**Electron affinity, minimum direct gap and ionisation energy computed for a set of films that contain zinc**

Below are the calculated electron affinity, minimum direct gap and ionisation energy of 8 films that contain zinc. The calculations used optB88-vdW as implemented in SIESTA. The calculations start from structures that had previously been relaxed with PBEsol.

| crystal | crystal structure | film | electron affinity (eV) | minimum direct gap (eV) | ionisation energy (eV) |
|---|---|---|---|---|---|
| MgZnCdP2(11-20) | – | 8 Å, Cd at the surface | 4.04 | 0.4 | 4.4 |
| ZnSnSb2(110) | I-42d | 4.4 Å | 4.30 | 0.8 | 4.8 |
| MgZn2P2(11-20) | – | 8 Å, Zn at the surface | 3.69 | 1.0 | 4.7 |
| MgZnHg3Te5(100) | Imm2 | 6.8 Å | 3.87 | 1.3 | 5.1 |
| ZnSiN2(11-20) | R3m | 9.2 Å | 4.18 | 1.3 | 5.5 |
| Zn4CdTe2Se3(11-20) | R3m | 8.3 Å | 3.66 | 1.9 | 5.5 |
| BaZnSO(100) | Cmcm | 7.8 Å | 2.02 | 2.3 | 4.3 |
| MgZnPI(11-20) | P3m1 | 4.3 Å | 3.15 | 2.6 | 5.6 |

Crystals with a larger electron affinity tend to have a smaller minimum direct gap, though not in every case. The comparison of ZnSiN2(11-20) with MgZn2P2(11-20) runs against the tendency: the electron affinity of ZnSiN2(11-20) is larger (4.18 eV against 3.69 eV), whereas its minimum direct gap is larger (1.3 eV against 1.0 eV).